Formation energy, maximum zone-centre phonon frequency without LO shift and density of states near the Fermi level for crystals that contain cobalt: calculated values

The following table holds calculated values of the formation energy, maximum zone-centre phonon frequency without LO shift and density of states near the Fermi level for 16 crystals that contain cobalt. The calculations were done with HSE06 in the unnamed code.

| crystal | structure | formation energy (eV/atom) | max. phonon at Γ, no LO shift (cm⁻¹) | DOS within 0.2 eV of the Fermi level (states/eV per atom) |
|---|---|---|---|---|
| Ba3Co | Cmmm | 0.48 | 103.3 | 0.556 |
| CoAg3 | Cu3Au type | 0.07 | 173.8 | 0.237 |
| MnCoAuGe | F-43m | -0.17 | 199.6 | 0.185 |
| CoCuAgSn | Pmmm | 0.33 | 208.1 | 0.349 |
| CoAuSn | I4/mmm | 0.30 | 226.1 | 0.377 |
| MnCoPtGe | F-43m | -0.58 | 238.2 | 0.164 |
| MnCoIrGe | F-43m | -0.47 | 261.1 | 0.238 |
| CoMo | Pmma | 0.48 | 263.9 | 0.636 |
| MnCo5Ni2 | I4/mmm | -0.23 | 314.8 | 0.263 |
| CoS | NiAs type | -0.25 | 325.7 | 0.320 |
| Al2CoNi | Heusler | -0.70 | 339.8 | 0.176 |
| Al3Co2 | P-3m1 | -0.22 | 384.5 | 0.552 |
| Al4CoNi2Rh | Pmmm | -0.78 | 418.4 | 0.250 |
| CoNiS2 | R-3m | -0.43 | 462.2 | 0.049 |
| Nb2CoSi2 | Immm | -0.67 | 490.9 | 0.436 |
| CoPdO2 | R-3m | -1.09 | 753.6 | 0.077 |

The maximum zone-centre phonon frequency without LO shift is highest for CoPdO2 (753.6 cm⁻¹) and lowest for Ba3Co (103.3 cm⁻¹). The formation energy and the maximum zone-centre phonon frequency without LO shift broadly run in opposite directions: the crystals with a higher formation energy mostly have a lower maximum zone-centre phonon frequency without LO shift. An exception is seen with Al3Co2 and MnCoPtGe: Al3Co2 has the higher formation energy (-0.22 eV/atom against -0.58 eV/atom), yet its maximum zone-centre phonon frequency without LO shift (384.5 cm⁻¹) is higher than that of MnCoPtGe (238.2 cm⁻¹).